Below, the formation energy and lattice parameter b of 14 crystals of space group P2/m that contain selenium are shown. These values were obtained from PBE+D3(BJ) calculations in GPAW 26.7.0. Unlike the other columns, the mean atomic mass is taken from the formula. No calculation is needed for it.

```
crystal     formation energy (eV/atom)   b (Å)  mean atomic mass (u)
GeSnSe2S2                        -0.35  3.6326                 68.90
Al4Te3Se3                        -0.53  3.7623                 72.76
NbVSe4                           -0.76  3.3851                 76.62
Sc4Te3Se3                        -1.42  3.9337                 79.95
Ga4TeSe3                         -0.49  3.8626                 80.43
ZrSnTe2Se2                       -0.63  3.8153                103.85
ZrHf2TaSe8                       -1.18  3.6406                105.08
VPt3Se8                          -0.40  3.6850                105.66
HfTiTe2Se2                       -0.96  3.6608                106.58
WMoTeSe3                         -0.50  3.3333                107.38
NbPt3Se8                         -0.40  3.6919                109.16
HfPtSe4                          -0.76  3.7426                114.91
TaPt3Se8                         -0.40  3.6897                116.50
ZrPtTe2Se2                       -0.65  3.7958                116.57
```

A clear link between formation energy and lattice parameter b is not seen here.